Calculated volume per atom and density of crystals of space group Pm

This table gives calculated values of volume per atom and density for 10 crystals of space group Pm. The calculations were done with PBEsol in VASP. Bear in mind that the mean atomic mass needs no calculation of this kind, since it comes straight from the formula.

```
crystal        mean atomic mass (u)  volume per atom (Å³)  density (g/cm³)
Mg2HgTeSeS                    81.31                 27.87             4.84
Si12Ge3C                      35.43                 19.09             3.08
RbAuH2S2                      58.10                 21.19             4.55
ZnCd7Te4Se2S2                 99.04                 29.41             5.59
Hf2Si3GeN8                    44.71                 12.58             5.90
Ga2Au2Bi3Sb                  160.26                 24.77            10.74
HfSi2N4                       41.53                 12.05             5.72
AlGa2InP2N2                   46.40                 16.28             4.73
Na3LiScNbN4                   26.98                 15.36             2.92
TaPt7Si8                     110.70                 15.05            12.22
```

The density and the mean atomic mass tend to rise together in this table, although not without exception. Compared with Mg2HgTeSeS, Hf2Si3GeN8 has the higher density (5.90 g/cm³ against 4.84 g/cm³), yet its mean atomic mass of 44.71 u is lower than the 81.31 u of Mg2HgTeSeS. Although the atoms in Mg2HgTeSeS are heavier than those in Hf2Si3GeN8, Mg2HgTeSeS is less dense. This is because each atom has more room, 27.87 Å³ compared with 12.58 Å³, and density is mean atomic mass divided by volume per atom. HfSi2N4 and RbAuH2S2 form another exception: HfSi2N4 has the higher density (5.72 g/cm³ against 4.55 g/cm³), yet its mean atomic mass of 41.53 u is lower than that of RbAuH2S2, which is 58.10 u. RbAuH2S2 has heavier atoms than HfSi2N4, yet it is the less dense of the two. Its atoms take up more room, at 21.19 Å³ compared with 12.05 Å³, and since density is mean atomic mass over volume per atom, that is enough to account for it. The density ranges from 2.92 g/cm³ for Na3LiScNbN4 up to 12.22 g/cm³ for TaPt7Si8.